**Crystals of space group C2 that contain tin, computed formation energy and band gap**

The table below lists the formation energy and band gap of 12 crystals of space group C2 that contain tin, calculated with PBE in GPAW.

| crystal | formation energy (eV/atom) | band gap (eV) |
|---|---|---|
| HfSi2SnO8 | -2.4718 | 3.40 |
| Ti2SnO6 | -2.4267 | 3.58 |
| Si2SnO6 | -2.2301 | 3.28 |
| Mg2SiSnN4 | -0.6814 | 2.09 |
| Si2SnS6 | -0.4487 | 1.44 |
| MgHg3Sn2Se8 | -0.4243 | 0.44 |
| Mg2SiSnAs4 | -0.3115 | 0.84 |
| Si2SnSe6 | -0.3005 | 0.78 |
| Cd4CuAuSn4 | 0.0024 | 0.00 |
| Si11Sn | 0.0438 | 0.54 |
| Si4Ge6SnPb | 0.1207 | 0.00 |
| GeSnPb6C4 | 1.1544 | 0.00 |

The band gap and the formation energy tend to move in opposite directions: where the band gap is larger, the formation energy is mostly lower. Si2SnSe6 and MgHg3Sn2Se8 run against this tendency. Si2SnSe6 has the larger band gap of the two (0.78 eV against 0.44 eV), yet its formation energy is higher (-0.3005 eV/atom against -0.4243 eV/atom). In the series Si2SnO6 -2.2301 eV/atom, Si2SnS6 -0.4487 eV/atom, Si2SnSe6 -0.3005 eV/atom, only one element changes, moving down its group, and the formation energy rises at each step. Of the crystals in the table, 3 contain oxygen. Their mean formation energy is -2.3762 eV/atom, while that of the other crystals is -0.0939 eV/atom.